Bulk modulus and mean nearest-neighbour distance in crystals of space group P-3m1 that contain silicon, computed values

Calculated values only: bulk modulus and mean nearest-neighbour distance of 10 crystals of space group P-3m1 that contain silicon, obtained with UPET at the PET-OMat-S level.

```
crystal     bulk modulus (GPa)  mean nearest-neighbour distance (Å)
Cr2Si                      150                               2.4543
Ni3PdSi2                   188                               2.3825
ZrCo2Si6                   137                               2.3511
Ti5TaSi2C4                 193                               2.2218
Nb2SiN3                    280                               2.0743
Ba2SrSi6                    52                               2.7191
Zr5TaSi2C4                 171                               2.3794
BaSi2                       49                               2.7407
Hf5TaSi2C4                 189                               2.3506
NbAlSiC                    132                               2.2999
```

The mean nearest-neighbour distance ranges from 2.0743 Å for Nb2SiN3 to 2.7407 Å for BaSi2. A larger mean nearest-neighbour distance tends to come with a lower bulk modulus in this set.

Compare Ni3PdSi2 with NbAlSiC. The mean nearest-neighbour distance of Ni3PdSi2 is 2.3825 Å, that of NbAlSiC 2.2999 Å, and yet the bulk modulus of Ni3PdSi2 (188 GPa) is higher than that of NbAlSiC (132 GPa). The series Ti5TaSi2C4 2.2218 Å, Zr5TaSi2C4 2.3794 Å, Hf5TaSi2C4 2.3506 Å follows one element down its group, and the mean nearest-neighbour distance goes up and down.